### Crystals of space group I4mm, calculated formation energy, mean nearest-neighbour distance and density

The following table contains calculated values of the formation energy, mean nearest-neighbour distance and density for 6 crystals of space group I4mm. The calculations were carried out in the unnamed code with PBEsol.

\begin{tabular}{lrrr}
\hline
crystal & formation energy (eV/atom) & mean nearest-neighbour distance (Å) & density (g/cm³) \\
\hline
ZrHf3In4N8 & -0.780 & 2.2668 & 10.3 \\
Zr3HfIn4N8 & -0.797 & 2.2744 & 8.7 \\
ThOsSi3 & -0.721 & 2.5016 & 9.6 \\
BaPtSi3 & -0.707 & 2.6228 & 7.2 \\
RbKNb2O6 & -2.564 & 2.0972 & 5.1 \\
Ti2SnPbO6 & -2.374 & 1.9637 & 6.6 \\
\hline
\end{tabular}

The mean nearest-neighbour distance ranges from 1.9637 Å for Ti2SnPbO6 to 2.6228 Å for BaPtSi3. As a rule, the crystals with the higher formation energy are also those with the larger mean nearest-neighbour distance. This does not hold for ZrHf3In4N8 and Zr3HfIn4N8. The formation energy of ZrHf3In4N8 is higher (−0.780 eV/atom against −0.797 eV/atom), but its mean nearest-neighbour distance is smaller (2.2668 Å against 2.2744 Å).